Calculations with AM05 in VASP 6.6.1 provided the band gap and mean nearest-neighbour distance of 9 crystals of space group I-42d, which are listed in the table below.

```
crystal,band gap (eV),mean nearest-neighbour distance (Å)
LiAlO2,5.103,1.83
SnSe2,1.382,2.55
CdGeAs2,0.000,2.50
AlAgS2,1.916,2.33
LiAlTe2,2.411,2.67
GaAuTe2,0.000,2.67
LiAlSe2,3.063,2.44
LiAlS2,3.542,2.31
SiPbAs2,0.000,2.52
```

Crystals with a larger band gap tend to have a smaller mean nearest-neighbour distance. One counterexample is LiAlTe2, whose band gap of 2.411 eV is larger than that of CdGeAs2 (0.000 eV). Its mean nearest-neighbour distance of 2.67 Å is nevertheless larger than the 2.50 Å found for CdGeAs2.